**Table of mean nearest-neighbour distance, maximum zone-centre phonon frequency without LO shift and minimum optical phonon frequency for crystals that contain antimony**

The table lists mean nearest-neighbour distance, maximum zone-centre phonon frequency without LO shift and minimum optical phonon frequency for 8 crystals that contain antimony, calculated with PBE+D3(BJ) in GPAW.

| crystal | structure | mean nearest-neighbour distance (Å) | max. phonon at Γ, no LO shift (cm⁻¹) | min. optical phonon at Γ (cm⁻¹) |
|---|---|---|---|---|
| B4SbN3 | P-6m2 | 1.7221 | 1500.70 | -600.20 |
| VSbC2 | R3m | 1.9988 | 701.92 | 92.11 |
| CuSbPCl | P3m1 | 2.5476 | 318.34 | 44.40 |
| In3SbP2 | P3m1 | 2.5905 | 316.55 | 32.37 |
| VSbBr8 | P2 | 2.4832 | 295.38 | -33.48 |
| Ga2SbAs | P3m1 | 2.5217 | 254.76 | 40.44 |
| Sb2TeSe2 | R3m | 2.9039 | 190.30 | 51.03 |
| Sb2Te3 | R-3m | 3.0289 | 167.23 | 52.33 |

Sorting by maximum zone-centre phonon frequency without LO shift roughly reverses the order by mean nearest-neighbour distance, with smaller mean nearest-neighbour distances mostly among crystals of higher maximum zone-centre phonon frequency without LO shift. An exception: CuSbPCl has a higher maximum zone-centre phonon frequency without LO shift than VSbBr8 (318.34 cm⁻¹ against 295.38 cm⁻¹), yet its mean nearest-neighbour distance is larger (2.5476 Å against 2.4832 Å). The mean nearest-neighbour distance is largest for Sb2Te3 (3.0289 Å) and smallest for B4SbN3 (1.7221 Å). A negative frequency in this table stands for an imaginary frequency, so the structure is not stable in this form.